## Computed mean nearest-neighbour distance and formation energy of crystals of 5 elements

This table lists mean nearest-neighbour distance and formation energy for 7 crystals of 5 elements. All values were calculated with LDA in SIESTA. Some crystals in this set exist only on paper. Calculations of this kind cannot tell which ones can be made.

```
crystal             mean nearest-neighbour distance (Å)  formation energy (eV/atom)
NaLiTaNbO6 (R3)                                    1.96                       -3.01
KZrTiSnO6 (Cm)                                     1.98                       -2.63
YSc4AlIn2N8 (C2/m)                                 2.21                       -1.78
ReMo3TeSe2S5 (Pm)                                  2.43                       -0.76
AlGa2InAsP3 (Cm)                                   2.39                       -0.36
HgSnPb2Te3Se (Pm)                                  2.89                       -0.33
Al3Ga3Sb2As3P (Cm)                                 2.44                       -0.32
```

The formation energies mostly follow the mean nearest-neighbour distances. A crystal with a larger mean nearest-neighbour distance usually has a higher formation energy. ReMo3TeSe2S5 and AlGa2InAsP3 run against this tendency. The mean nearest-neighbour distance of ReMo3TeSe2S5 is larger, at 2.43 Å against 2.39 Å. Yet its formation energy is lower, at -0.76 eV/atom against -0.36 eV/atom. The formation energy ranges from -3.01 eV/atom for NaLiTaNbO6 to -0.32 eV/atom for Al3Ga3Sb2As3P.